The following table presents calculated values of the distance to the site's neighbours, density of states near the Fermi level and change in volume per atom for 9 point defects in crystals that contain aluminium. The calculations were performed in GPAW 26.7.0 with PBEsol.

| crystal | crystal structure | defect | mean distance to neighbours (Å) | DOS within 0.4 eV of the Fermi level (states/eV per atom) | change in volume (%) |
|---|---|---|---|---|---|
| AlBPN | Pmm2 | 25% C | 1.64 | 0.14 | 1.323 |
| NbAl3 | I4/mmm | 20% Mn | 2.76 | 0.19 | −1.848 |
| Al2Cu | CdI2 type | Sn-doped, cell of 27 atoms | 2.88 | 0.26 | 2.560 |
| Li2AlGa2Ge | Cm | Cd-doped, cell of 24 atoms | 2.75 | 0.29 | 1.545 |
| SrAl4 | I4/mmm | 2.78% Ge | 2.64 | 0.31 | −0.238 |
| NaAlGe | P4/nmm | 12.5% Hf | 3.24 | 0.32 | −0.569 |
| Al3Ag | Cmmm | Cu-doped, cell of 32 atoms | 2.79 | 0.36 | −1.190 |
| Al4CuIr | I422 | Ni-doped, cell of 24 atoms | 2.50 | 0.39 | −1.653 |
| Al3Ni | Cmmm | 25% Pd | 2.76 | 0.39 | 2.047 |

The distance to the site's neighbours does not appear to follow the density of states near the Fermi level in any consistent way across this set of crystals.